## The work function and density of states near the Fermi level of films with (001) faces

For 14 films with (001) faces, the table gives the work function and density of states near the Fermi level as calculated with r2SCAN+rVV10. The calculations were run in VASP 6.6.1. Before these calculations, the structures had been relaxed with a different method, PBEsol.

| crystal | crystal structure | film | work function (eV) | DOS within 0.2 eV of the Fermi level (states/eV per atom) |
|---|---|---|---|---|
| PtMo(001) | Pmma | 9.8 Å | 5.24 | 0.871 |
| NbPS(001) | Immm | 17.9 Å | 5.20 | 0.392 |
| VNi2(001) | Immm | 7.5 Å | 5.02 | 1.353 |
| Ta3Pt2Si3Ge(001) | – | 13 Å, Pt at the surface | 4.96 | 0.511 |
| Cu(001) | fcc | 3.6 Å | 4.82 | 0.321 |
| WGe2(001) | I4/mmm | 12.3 Å | 4.66 | 0.607 |
| ReSi(001) | P2_13 | 9.5 Å | 4.61 | 0.528 |
| GaPd2(001) | Pnma | 11.7 Å | 4.57 | 0.383 |
| Ti3Sn(001) | Cmcm | 7.0 Å | 4.34 | 1.611 |
| TiGe2(001) | Fddd | 10.9 Å | 4.17 | 0.664 |
| Ni3Bi4(001) | C2/m | 5.4 Å | 4.03 | 0.506 |
| Ti2N(001) | rutile | 4.5 Å | 3.52 | 1.021 |
| Ti2NbN3(001) | I4/mmm | 12.8 Å | 3.15 | 0.480 |
| BaHgPb(001) | C2/m | 18.3 Å | 2.88 | 0.349 |

Knowing the work function of a crystal in this set says little about its density of states near the Fermi level. Of the crystals in the table, PtMo(001) has the largest work function, at 5.24 eV, and BaHgPb(001) has the smallest, at 2.88 eV.